For each of 9 crystals of space group Imm2, the table gives density, density of states near the Fermi level and mean nearest-neighbour distance. These are r2SCAN results obtained with VASP.

| crystal | density (g/cm³) | DOS within 0.2 eV of the Fermi level (states/eV per atom) | mean nearest-neighbour distance (Å) |
|---|---|---|---|
| Si4GeC | 3.22 | 0.015 | 2.0739 |
| CoNiMoSi6 | 5.14 | 0.268 | 2.3292 |
| CsLaAs | 5.25 | 0.781 | 3.1347 |
| GeSn2C7 | 5.58 | 0.128 | 1.7628 |
| Ga3As2N | 5.63 | 0.013 | 2.1368 |
| AlIn2SbN2 | 5.93 | 0.171 | 2.1671 |
| CoIrRuSi6 | 6.88 | 0.288 | 2.3071 |
| NbMo | 9.39 | 0.608 | 2.7483 |
| Ag3Sn | 9.67 | 0.270 | 2.9211 |

Mean nearest-neighbour distance and density of states near the Fermi level tend to rise together: where mean nearest-neighbour distance is larger, density of states near the Fermi level is mostly higher. Against the tendency: mean nearest-neighbour distance 2.1368 Å for Ga3As2N and 1.7628 Å for GeSn2C7, density of states near the Fermi level 0.013 states/eV per atom and 0.128 states/eV per atom. The density of states near the Fermi level of Ga3As2N is thus lower despite its larger mean nearest-neighbour distance. CsLaAs has the highest density of states near the Fermi level in the table (0.781 states/eV per atom), Ga3As2N the lowest (0.013 states/eV per atom).

Synthesizability is not addressed here. Some of the crystals are known only on paper.